We consider 8 silicon vacancies in crystals that contain carbon. Their defect formation energy, outward shift of the neighbours, density of states near the Fermi level and maximum shift of a host atom were calculated at the PBEsol level with the unnamed plane-wave code and are listed in the table.

```
crystal   crystal structure                                       defect  defect formation energy (eV)  mean outward shift of neighbours (Å)  DOS within 0.4 eV of the Fermi level (states/eV per atom)  max. shift of a host atom (Å)
TaSi2C3                P3m1   Si vacancy (site 2 of 4), cell of 47 atoms                         6.383                                   0.3                                                        0.2                           0.51
NbWSi2C4               P3m1   Si vacancy (site 1 of 2), cell of 31 atoms                         6.192                                   0.2                                                        0.4                           0.22
TiWSi3C5               P3m1   Si vacancy (site 3 of 3), cell of 39 atoms                         5.310                                   0.2                                                        0.3                           0.25
Zr2SiC               Pmc2_1                 Si vacancy, cell of 31 atoms                         1.570                                   0.1                                                        0.4                           0.18
Si7C                   C2/m   Si vacancy (site 1 of 7), cell of 31 atoms                         1.919                                   0.1                                                        0.2                           0.58
Si5C3                  P3m1   Si vacancy (site 3 of 5), cell of 31 atoms                        -2.103                                   0.0                                                        0.1                           0.41
Si9C                    R3m   Si vacancy (site 3 of 9), cell of 39 atoms                         3.025                                  -0.1                                                        0.1                           0.47
Si4Sn3C3                R3m  Si vacancy (next to 3 Si), cell of 29 atoms                         0.936                                  -0.5                                                        0.2                           0.51
```

- A larger outward shift of the neighbours is mostly accompanied by a higher defect formation energy in this set, though not in every case.
- Compared with the Si vacancy in Si9C, the Si vacancy in Zr2SiC has a larger outward shift of the neighbours (0.1 Å versus -0.1 Å) but a defect formation energy that is lower (1.570 eV versus 3.025 eV), contrary to the general tendency.
- The largest outward shift of the neighbours in the table belongs to the Si vacancy in TaSi2C3 (0.3 Å), and the smallest to the Si vacancy in Si4Sn3C3 (-0.5 Å).

Each defect is neutral, and its energy is defined for atoms exchanged with the pure elements.